## Computed maximum atomic spin moment and maximum gap near the Fermi level for point defects in crystals that contain sulfur

This entry gives the calculated maximum atomic spin moment and maximum gap near the Fermi level for 10 point defects in crystals that contain sulfur, obtained with HSE06@PBE in GPAW 26.7.0. The crystal structures come from an earlier relaxation with a different method, PBEsol.

| crystal | crystal structure | defect | max. spin moment of an atom (μB) | max. gap near the Fermi level (eV) |
|---|---|---|---|---|
| Se3S | P3_121 | I-doped, cell of 36 atoms | 0.257 | 1.0 |
| Li3SbS3 | R-3 | H interstitial, cell of 29 atoms | 0.269 | 1.1 |
| Al2SeS | – | Bi-doped, sheet, cell of 32 atoms | 0.191 | 1.2 |
| BaB2S4 | Cc | B-on-S antisite (site 1 of 4), cell of 28 atoms | 0.106 | 1.3 |
| Zn2SeS | R3m | Sb-doped, cell of 28 atoms | 0.253 | 1.3 |
| In6TeSe3S2 | – | P-doped, sheet, cell of 36 atoms | 0.180 | 1.3 |
| ZnS | P4_2/mnm | H interstitial, cell of 33 atoms | 0.209 | 1.6 |
| Li3PSe2S2 | C2 | Li vacancy (site 1 of 2), cell of 31 atoms | 0.168 | 1.9 |
| Li2NbAgS4 | P-42m | 6.25% Br | 0.423 | 2.0 |
| Al2CdS4 | I-4 | Au-doped, cell of 35 atoms | 0.265 | 2.3 |

No clear pattern connects the maximum atomic spin moments in this table with the maximum gaps near the Fermi level. The table places Au-doped Al2CdS4 at the top in maximum gap near the Fermi level with 2.3 eV and I-doped Se3S at the bottom with 1.0 eV. A similar maximum atomic spin moment does not mean a similar maximum gap near the Fermi level: the H interstitial in Li3SbS3 has 0.269 μB and 1.1 eV, Au-doped Al2CdS4 has 0.265 μB and 2.3 eV.